### Calculated Young's modulus and Poisson's ratio for crystals that contain palladium

UPET was used with PET-OMat-S to calculate Young's modulus and Poisson's ratio. The calculations cover 11 crystals that contain palladium. The table below gives the results. The chemical formula alone gives the mean atomic mass. It is listed for reference, not as a calculated result.

```
crystal      structure  Young's modulus (GPa)  Poisson's ratio  mean atomic mass (u)
Lu2Pd2Sn        P4/mbm                   97.2             0.32                   136
CrPd3Pt             Cm                  168.2             0.28                   113
ZrHfAlPd         F-43m                    9.5             0.49                   101
MnFe4Pd3Pt2         Pm                  187.6             0.30                    99
CoNi2PdPt           Pc                  224.1             0.31                    96
PdPtS2          I4_122                   75.1             0.38                    91
TaNb2PdSi4          Pm                  142.3             0.36                    73
PdPtSi4           R-3m                   84.3             0.40                    69
AlPd         CsCl type                  136.4             0.35                    67
NbPdSi2           Pmma                  146.3             0.32                    64
Ni3PdSi8         Pm-3m                   74.9             0.41                    42
```

Of all crystals in the table, CoNi2PdPt has the highest Young's modulus, with 224.1 GPa. ZrHfAlPd has the lowest, with 9.5 GPa. As a rule, the Young's modulus is lower in crystals whose Poisson's ratio is higher. Compare CoNi2PdPt with CrPd3Pt. The Poisson's ratio is 0.31 for CoNi2PdPt and 0.28 for CrPd3Pt, so it is higher for CoNi2PdPt. The Young's modulus is 224.1 GPa for CoNi2PdPt and 168.2 GPa for CrPd3Pt, which is higher for CoNi2PdPt.